Calculated Young's modulus and bulk modulus of crystals that contain nitrogen

This table gives the Young's modulus and bulk modulus for 14 crystals that contain nitrogen. The values come from calculations with PBEsol, done in the unnamed code.

```
crystal      structure  Young's modulus (GPa)  bulk modulus (GPa)
Ta2Nb3CN4       I4/mmm                 400.79              331.12
TaMoN2             P-6                 334.80              323.04
Ti2NbCN2        I4/mmm                 502.94              303.78
Ti2MoCN2          I4mm                 410.67              303.56
Ti3VCN3           P4mm                 488.50              299.18
SiGeSnN4            Cm                 382.26              228.02
Sc4GaN5           Immm                 352.04              212.86
Sc3GaInN5          R3m                 282.70              207.78
ZrHfTi2N2         Amm2                 286.31              205.92
Sc3AlBN5            Cm                 243.18              185.21
AlGaInN3        P6_3mc                 214.11              168.64
SiGeN2O           P2_1                 177.01               94.55
GaIn3As2N2       P-4m2                  68.00               87.38
Ga2In4As3N3       P3m1                  72.50               82.25
```

The bulk modulus and the Young's modulus tend to rise together. Where the bulk modulus is higher, the Young's modulus is mostly higher too. TaMoN2 does not fit the pattern when set beside Ti3VCN3. Its bulk modulus is higher (323.04 GPa against 299.18 GPa). Its Young's modulus is lower (334.80 GPa against 488.50 GPa). Ta2Nb3CN4 is another exception. Its bulk modulus is higher than that of Ti2NbCN2, at 331.12 GPa against 303.78 GPa. Yet its Young's modulus is lower, at 400.79 GPa against 502.94 GPa. The bulk modulus of Ta2Nb3CN4 is 331.12 GPa, the highest in the table. The bulk modulus of Ga2In4As3N3 is 82.25 GPa, the lowest. The bulk modulus averages 309.41 GPa over the 4 crystals that contain carbon. Over the rest it averages 179.56 GPa.